## Results for silicon vacancies in crystals that contain silicon: defect formation energy and maximum shift of a host atom

This table gives calculated values of the defect formation energy and maximum shift of a host atom for 16 silicon vacancies in crystals that contain silicon. All values come from r2SCAN calculations run in the unnamed plane-wave code.

```
crystal     crystal structure                                                                  defect  defect formation energy (eV)  max. shift of a host atom (Å)
Mg2Pd3Si                 R-3m                                            Si vacancy, cell of 23 atoms                          2.43                          0.057
SiGe                 wurtzite                                            Si vacancy, cell of 35 atoms                          2.94                          0.235
Y2AlSi2                  Immm                                            Si vacancy, cell of 34 atoms                          1.93                          0.043
Ti8Si7Ge                 Pmmm                              Si vacancy (site 1 of 5), cell of 31 atoms                          2.02                          0.104
Sr3CaSi8                  R32                              Si vacancy (site 2 of 2), cell of 23 atoms                          1.06                          0.406
HfSi                     Pnma                                            Si vacancy, cell of 31 atoms                          0.97                          0.102
CoNiSi4                P4/mmm                                            Si vacancy, cell of 23 atoms                          2.33                          0.038
Si9Ge                      Cm                              Si vacancy (site 9 of 9), cell of 29 atoms                          3.93                          0.205
Co4NiSi10                C2/m                              Si vacancy (site 3 of 5), cell of 44 atoms                          2.29                          0.137
Lu2Si2O7             P4_12_12                                            Si vacancy, cell of 43 atoms                         13.57                          1.464
MoSi2                  P6_222                                            Si vacancy, cell of 26 atoms                          1.76                          0.172
Si4GeC2                   R3m                              Si vacancy (site 1 of 8), cell of 41 atoms                         -0.37                          0.427
V3Si                    Pm-3n                                            Si vacancy, cell of 31 atoms                          5.24                          0.049
CaSi2                    R-3m  Si vacancy, −1.2% biaxial strain in the (0001) plane, cell of 47 atoms                          2.70                          0.089
Co3NiSi8                 Pmmm              Si vacancy (next to 3 Co, 1 Ni and 6 Si), cell of 23 atoms                          2.32                          0.129
ZrHfTi2Si8               Amm2                              Si vacancy (site 6 of 6), cell of 35 atoms                          1.40                          0.094
```

The maximum shift of a host atom ranges from 0.038 Å for the Si vacancy in CoNiSi4 to 1.464 Å for the Si vacancy in Lu2Si2O7. In this table, the maximum shift of a host atom and the defect formation energy show no clear relation. The defect energies are for neutral defects, with atoms exchanged with the pure elements.